## Numerical experiment: densities of states near the Fermi level of crystals of two elements

The following table gives the densities of states near the Fermi level of 11 crystals of two elements. The values are results of PBE calculations carried out in ABINIT 10.8.3. Before these calculations, all structures were relaxed with PBEsol. The mean atomic mass is fixed by the composition and is not an outcome of the calculations.

| crystal | DOS within 0.2 eV of the Fermi level (states/eV per atom) | mean atomic mass (u) |
|---|---|---|
| NiW2 (fluorite) | 1.241 | 142.1 |
| Ge3C (P3m1) | 0.142 | 57.5 |
| ZnAg (CsCl type) | 0.242 | 86.6 |
| TaAl (WC type) | 0.481 | 104.0 |
| TaC (P3m1) | 0.731 | 96.5 |
| Re2W (Fmmm) | 0.920 | 185.4 |
| CuSn3 (P6_3/mmc) | 0.574 | 104.9 |
| SiC (NiAs type) | 0.116 | 20.0 |
| ScN (rock salt) | 0.022 | 29.5 |
| Ta3Au (Pm-3n) | 1.397 | 185.0 |
| HfN (zinc blende) | 0.317 | 96.2 |

On the whole, the mean atomic mass is higher where the density of states near the Fermi level is higher. The tendency fails for NiW2 relative to Re2W: the density of states near the Fermi level is higher for NiW2 (1.241 states/eV per atom, as against 0.920 states/eV per atom), whereas the mean atomic mass is lower (142.1 u, as against 185.4 u). For the 3 crystals that contain tantalum, the mean density of states near the Fermi level comes to 0.870 states/eV per atom. The remaining crystals average 0.447 states/eV per atom. The highest density of states near the Fermi level belongs to Ta3Au (1.397 states/eV per atom) and the lowest to ScN (0.022 states/eV per atom).